# Crystals that contain gadolinium and their computed net spin moments per atom

The net spin moments per atom shown in the table for 8 crystals that contain gadolinium are not measured but computed, using r2SCAN as implemented in the unnamed code. The structures used here were not relaxed with the same method but had been relaxed beforehand with PBE. The column for mean atomic mass stands apart from the rest, because it is determined by the formula rather than obtained from the calculations.

```
crystal    structure  mean atomic mass (u)  net moment per atom (μB)
GdV2BiO8       I-4m2                    50                       0.6
GdGa3O6           R3                    46                       0.7
KGdRu2S6      P4/mmm                    59                       0.8
GdTaP2Cl2       R-3m                    79                       1.2
GdCuAs2       P4/nmm                    93                       1.7
GdTlTeSe         R3m                   142                       1.8
GdMgHgPt       F-43m                   144                       1.8
GdAgHgPt       F-43m                   165                       1.8
```

The table suggests that the net spin moment per atom follows the mean atomic mass in the same direction, so that a higher mean atomic mass generally goes along with a larger net spin moment per atom. GdV2BiO8 and GdGa3O6 run against this tendency. GdV2BiO8 has the higher mean atomic mass (50 u against 46 u), while its net spin moment per atom of 0.6 μB is smaller than the 0.7 μB of GdGa3O6.